I have now computed densities of states near the Fermi level for 10 crystals of four elements with HISS, running the unnamed code, and the results are collected in the following table. Mean atomic masses follow from the formulas alone. They are not output of the calculations.

```
crystal      structure  mean atomic mass (u)  DOS within 0.2 eV of the Fermi level (states/eV per atom)
Sc2Zn4FeGe2     I4/mmm                    61                                                      0.232
In2Ni2SnSb       P-4m2                    98                                                      0.310
HfTiSi3Ge           C2                    64                                                      0.259
Ba2SrRuSe6         R-3                    94                                                      0.400
NiAgPd4Sn2        Pmmm                   104                                                      0.307
HfTa2SiC4         P3m1                    77                                                      0.396
Ti2RuMoN2         Imm2                    53                                                      0.226
Ti2Mo2SiGe        P4mm                    65                                                      0.433
Gd4BiSbO4       P4/mmm                   102                                                      0.115
Gd4BiSbC4       P4/mmm                   101                                                      0.236
```

Of the crystals in the table, Ti2Mo2SiGe has the highest density of states near the Fermi level (0.433 states/eV per atom) and Gd4BiSbO4 the lowest density of states near the Fermi level (0.115 states/eV per atom). In this table, the mean atomic mass and the density of states near the Fermi level show no clear connection. Although NiAgPd4Sn2 (104 u) and Gd4BiSbO4 (102 u) are nearly equal in mean atomic mass, they differ clearly in density of states near the Fermi level, with 0.307 states/eV per atom and 0.115 states/eV per atom respectively. I split the table: the mean density of states near the Fermi level is 0.363 states/eV per atom for the 3 crystals that contain silicon and 0.261 states/eV per atom for the remaining ones.